# Computed defect formation energy, outward shift of the neighbours and maximum shift of a host atom of selected point defects in crystals that contain germanium

The table lists the defect formation energy, outward shift of the neighbours and maximum shift of a host atom of 10 point defects in crystals that contain germanium, calculated with LDA in CP2K.

| crystal | crystal structure | defect | defect formation energy (eV) | mean outward shift of neighbours (Å) | max. shift of a host atom (Å) |
|---|---|---|---|---|---|
| ScGe2SbTe5 | P3m1 | Sc vacancy, cell of 35 atoms | 4.356 | -0.04 | 0.62 |
| SiGe | Imm2 | Si vacancy (next to 2 Ge and 2 Si), cell of 29 atoms | 3.273 | -0.30 | 0.35 |
| Si2Ge | P3m1 | Si vacancy (site 3 of 8), cell of 35 atoms | 2.760 | -0.33 | 0.37 |
| Si3Ge | P3m1 | Si vacancy (next to 3 Ge and 1 Si), cell of 35 atoms | 2.597 | -0.20 | 0.22 |
| Si3Ge3N8 | R-3m | Ge-on-Si antisite (4-fold site), cell of 28 atoms | 1.925 | 0.06 | 0.07 |
| GeBiSbTe4 | R3m | Te-on-Sb antisite, cell of 28 atoms | 0.823 | 0.05 | 0.09 |
| GeSeS | – | S vacancy, sheet, cell of 35 atoms | 0.813 | 0.28 | 0.28 |
| Ge7Sn | Pmn2_1 | Ge-on-Sn antisite, cell of 32 atoms | 0.282 | -0.11 | 0.13 |
| Ge3Sn | P3m1 | Sn-on-Ge antisite (site 2 of 6), cell of 32 atoms | 0.223 | 0.10 | 0.12 |
| Si2GeC | P-4m2 | Si-on-Ge antisite, −1% biaxial strain in the (001) plane, cell of 32 atoms | -0.177 | -0.03 | 0.03 |

The maximum shift of a host atom of the Sc vacancy in ScGe2SbTe5, 0.62 Å, is the largest value in the table, and that of the Si-on-Ge antisite in Si2GeC, 0.03 Å, is the smallest. Crystals with a larger maximum shift of a host atom mostly have a higher defect formation energy as well. The Ge-on-Sn antisite in Ge7Sn and the Ge-on-Si antisite in Si3Ge3N8 break the pattern. The maximum shift of a host atom is 0.13 Å for the Ge-on-Sn antisite in Ge7Sn and 0.07 Å for the Ge-on-Si antisite in Si3Ge3N8, yet the defect formation energy of the Ge-on-Sn antisite in Ge7Sn, 0.282 eV, is lower than the 1.925 eV of the Ge-on-Si antisite in Si3Ge3N8.

Only neutral defects are considered, and each energy assumes that atoms are exchanged with the pure elements.